**Calculated density and volume per atom of crystals of space group I4/mmm**

For 8 crystals of space group I4/mmm, the density and volume per atom were computed at the PBE level with CP2K 2026.2. The results are collected in the table. Unlike the other values, the mean atomic mass follows from the chemical formula.

| crystal | mean atomic mass (u) | density (g/cm³) | volume per atom (Å³) |
|---|---|---|---|
| ZnPb2Te3 | 143.8 | 7.4 | 32.38 |
| Ca2Sb | 67.3 | 3.5 | 32.18 |
| BaAl4 | 49.1 | 3.4 | 23.84 |
| Co3NiSi8 | 38.3 | 4.9 | 12.90 |
| Sc3In2N5 | 43.5 | 5.9 | 12.21 |
| Nb4N3 | 59.1 | 8.2 | 11.98 |
| Sc3Ga2N5 | 34.4 | 5.2 | 10.92 |
| Sc3Al2N5 | 25.9 | 4.1 | 10.43 |

The mean atomic mass is mostly higher where the volume per atom is larger. Against this trend, the mean atomic mass of Co3NiSi8 (38.3 u) is lower than that of Nb4N3 (59.1 u), even though the volume per atom of Co3NiSi8 (12.90 Å³) is larger than that of Nb4N3 (11.98 Å³). Averaged over the 4 crystals that contain nitrogen, the volume per atom is 11.38 Å³. For the other crystals the average is 25.32 Å³. Along Sc3Al2N5 10.43 Å³, Sc3Ga2N5 10.92 Å³, Sc3In2N5 12.21 Å³, where only one element changes down a group of the periodic table, the volume per atom increases steadily.